The table lists lattice parameter c, formation energy and band gap for 10 crystals of space group I4/mcm that contain thallium. All values were calculated with PBEsol in the unnamed code.

| crystal | c (Å) | formation energy (eV/atom) | band gap (eV) |
|---|---|---|---|
| Th2Tl | 6.07 | −0.1141 | 0.0 |
| TlBiTe2 | 7.67 | −0.1402 | 0.0 |
| Tl2Au | 5.63 | −0.0170 | 0.0 |
| InTlTe2 | 7.13 | −0.3262 | 0.2 |
| TlS | 6.81 | −0.2244 | 0.2 |
| GaTlSe2 | 6.39 | −0.5349 | 0.3 |
| YTlTe2 | 7.78 | −0.8215 | 0.5 |
| InTlS2 | 6.63 | −0.5241 | 0.7 |
| LuTlTe2 | 7.55 | −0.7462 | 0.9 |
| ScTlTe2 | 7.31 | −0.7232 | 0.9 |

The table shows a tendency. As the band gap grows, the formation energy mostly falls. One exception is ScTlTe2. Its band gap of 0.9 eV exceeds the 0.5 eV of YTlTe2. Its formation energy, −0.7232 eV/atom, is nevertheless higher than the −0.8215 eV/atom of YTlTe2.